Using SIESTA with PBE, we computed the effective hole mass and band gap of 6 crystals of four elements, and the table reports the results. All structures used here were relaxed beforehand with PBE+D3(BJ). The mean atomic mass in the table is not a result of the calculations but follows directly from the formula.

```
crystal      structure  mean atomic mass (u)  hole mass (mₑ)  band gap (eV)
NaLiNb2Br12         Pc                 73.41             1.9          1.393
W2MoSe2S4           Cm                 83.31             0.7          0.837
MgPbSeS          P-6m2                 85.63             0.6          0.995
WMoSe2S2         P-6m2                 83.64             0.7          0.841
YVBr2N2            R3m                 54.61             1.8          0.916
WMoSe2S2            Pm                 83.64             0.8          0.784
```

Among these crystals, NaLiNb2Br12 has the largest effective hole mass, 1.9 mₑ, and MgPbSeS the smallest, 0.6 mₑ. Crystals with a larger effective hole mass tend to have a lower mean atomic mass, although the trend is not strict. WMoSe2S2 (Pm) runs against this trend. Its effective hole mass is larger than that of W2MoSe2S4 (0.8 mₑ against 0.7 mₑ), yet its mean atomic mass is higher (83.64 u against 83.31 u). Calculations with PBE usually underestimate band gaps relative to measurement. Calculations of this kind do not show whether all of these crystals can be made, and some of them exist only on paper.